### Calculated Young's modulus, bulk modulus, transverse speed of sound and longitudinal speed of sound of crystals of space group C2

We report calculated Young's modulus, bulk modulus, transverse speed of sound and longitudinal speed of sound for 14 crystals of space group C2. Calculations used MACE-MPA-0 in MACE 0.3.16. Such calculations give no indication of whether every crystal here can be made. Some are hypothetical.

| crystal | Young's modulus (GPa) | bulk modulus (GPa) | transverse speed of sound (km/s) | longitudinal speed of sound (km/s) |
|---|---|---|---|---|
| Mo3SiGe5 | 278.0 | 186.09 | 3.66 | 6.3 |
| SiGe7Sn2C10 | 250.3 | 179.61 | 4.13 | 7.3 |
| LaLuTa2O8 | 159.4 | 143.51 | 2.66 | 5.1 |
| LaScSi2O7 | 149.6 | 132.87 | 3.74 | 7.2 |
| Cu4AgSn | 76.8 | 109.21 | 1.75 | 4.0 |
| Zn2GeO3 | 91.2 | 102.24 | 2.50 | 5.2 |
| SiSn3O8 | 112.5 | 99.41 | 2.85 | 5.4 |
| ZrWBi2O8 | 113.4 | 91.58 | 2.32 | 4.3 |
| V2MnCdO7 | 75.2 | 90.33 | 2.61 | 5.6 |
| Ga5Sb2AsN2 | 66.0 | 58.17 | 2.09 | 4.0 |
| Ga5Sb3N2 | 56.1 | 54.01 | 1.90 | 3.7 |
| AuPdSn6Bi2 | 27.1 | 48.35 | 1.04 | 2.6 |
| CuAuSn6Bi2 | 21.7 | 46.38 | 0.94 | 2.6 |
| SrCdAg4O4 | 21.7 | 32.88 | 1.14 | 2.7 |

Mean Young's modulus: 197.6 GPa for the 4 crystals that contain silicon, 70.9 GPa for the rest. Crystals with a higher bulk modulus tend to have a higher Young's modulus. Compared with ZrWBi2O8, Cu4AgSn has a higher bulk modulus (109.21 GPa against 91.58 GPa), while its Young's modulus is lower (76.8 GPa against 113.4 GPa).